Density of states near the Fermi level, formation energy and volume per atom of crystals that contain molybdenum

We calculated the density of states near the Fermi level, formation energy and volume per atom of 7 crystals that contain molybdenum with PBE+D3(BJ), using VASP 6.6.1, and collected the results in the table. The formula alone determines the mean atomic mass, so that column is not a result of the calculations.

```
crystal	structure	DOS within 0.2 eV of the Fermi level (states/eV per atom)	formation energy (eV/atom)	volume per atom (Å³)	mean atomic mass (u)
MoPI	P6_3mc	0.3	-0.1434	19.881	84.61
NbMoO4	Cm	0.3	-2.0827	11.835	42.14
HfNbMoS6	P3m1	0.4	-1.1331	18.735	62.19
ZrMoPCl	Pmm2	0.5	-0.7368	16.942	63.40
ZrMoPBr	Pmm2	0.5	-0.6420	18.487	74.51
PtMoS4	P-6m2	0.5	-0.3853	17.947	69.88
TiMoSe2O2	P-6m2	0.6	-1.1941	14.992	55.63
```

As a rule, the larger the volume per atom, the higher the mean atomic mass, though not without exceptions. PtMoS4 and HfNbMoS6 break the rule: HfNbMoS6 has a larger volume per atom (18.735 Å³ against 17.947 Å³) and still a lower mean atomic mass (62.19 u against 69.88 u). Averaged over the 3 crystals that contain phosphorus, the volume per atom is 18.437 Å³. The remaining crystals average 15.877 Å³. MoPI has the largest volume per atom, 19.881 Å³, and NbMoO4 the smallest, 11.835 Å³.